We calculated the density, formation energy and mean nearest-neighbour distance of 15 crystals of space group P3m1 that contain lead with r2SCAN. The calculations were run in VASP, and the results are collected in the table below. The mean atomic mass listed here follows from the formula alone and is not an output of the calculations.

| crystal | density (g/cm³) | formation energy (eV/atom) | mean nearest-neighbour distance (Å) | mean atomic mass (u) |
|---|---|---|---|---|
| ZnPb2Te2Se | 7.20 | -0.4501 | 2.870 | 135.66 |
| HgSnPbS3 | 7.19 | -0.3678 | 2.856 | 103.78 |
| Zn3Pb3Te5Se | 6.05 | -0.4304 | 2.784 | 127.89 |
| Ge3Sn2Pb3 | 6.82 | 0.2318 | 2.726 | 134.61 |
| ZnHg2PbTe2S2 | 6.71 | -0.3001 | 2.640 | 124.13 |
| SiGe3Pb2 | 6.45 | 0.2827 | 2.593 | 110.06 |
| Ge6SnPb | 5.95 | 0.1580 | 2.536 | 95.21 |
| Nb2Ge3Pb4C3 | 7.86 | 0.6622 | 2.453 | 105.71 |
| SnPb2C | 8.70 | 0.7609 | 2.436 | 136.28 |
| Si4GePb | 4.64 | 0.2110 | 2.400 | 65.36 |
| Hf5Ge3PbC3 | 9.29 | -0.1163 | 2.347 | 112.80 |
| Ta5Ge3PbC3 | 10.34 | 0.1812 | 2.277 | 113.82 |
| GePbCO | 7.73 | 0.3902 | 2.132 | 76.96 |
| Si5Ge3PbC3 | 5.19 | 0.2563 | 2.113 | 50.13 |
| GePbC2 | 8.18 | 0.9923 | 2.009 | 75.96 |

The highest formation energy in the table belongs to GePbC2 (0.9923 eV/atom). The lowest formation energy belongs to ZnPb2Te2Se (-0.4501 eV/atom). As a rule, crystals with a higher formation energy have a smaller mean nearest-neighbour distance, though the tendency is not strict. Compare SiGe3Pb2 with Hf5Ge3PbC3: the formation energy of SiGe3Pb2 is higher (0.2827 eV/atom against -0.1163 eV/atom), while its mean nearest-neighbour distance is larger (2.593 Å against 2.347 Å). This runs against the tendency. A mean formation energy of -0.3935 eV/atom is found for the 3 crystals that contain tellurium, against 0.3035 eV/atom for all other crystals in the table.

These results do not tell us whether every crystal here can be made. A few of them exist only on paper.